Using MACE at the MACE-MPA-0+D3(BJ) level, the mean nearest-neighbour distance and surface energy were computed for 9 films with (0001) faces that contain oxygen, and the table below reports them.

| crystal | crystal structure | film | mean nearest-neighbour distance (Å) | surface energy (J/m²) |
|---|---|---|---|---|
| SiO2(0001) | P3_221 | 5.5 Å | 1.5823 | 2.415 |
| GeO2(0001) | P3_221 | 19.0 Å | 1.7564 | 0.815 |
| AlGaO3(0001) | R-3 | 4.5 Å | 1.8172 | 1.467 |
| Ga2O3(0001) | R-3c | 9.0 Å | 1.8864 | 1.360 |
| GaInO3(0001) | R-3 | 14.1 Å | 1.9958 | 1.552 |
| ScInO3(0001) | R-3 | 4.8 Å | 2.0329 | 1.669 |
| In2O3(0001) | R-3c | 7.3 Å | 2.0859 | 1.377 |
| Y2O3(0001) | R-3c | 10.1 Å | 2.1777 | 1.685 |
| Gd2O3(0001) | P-3m1 | 17.5 Å | 2.3080 | 1.152 |

Of the crystals in the table, SiO2(0001) has the highest surface energy, at 2.415 J/m², and GeO2(0001) the lowest surface energy, at 0.815 J/m². Within this set of crystals, the surface energy does not depend on the mean nearest-neighbour distance in any evident manner.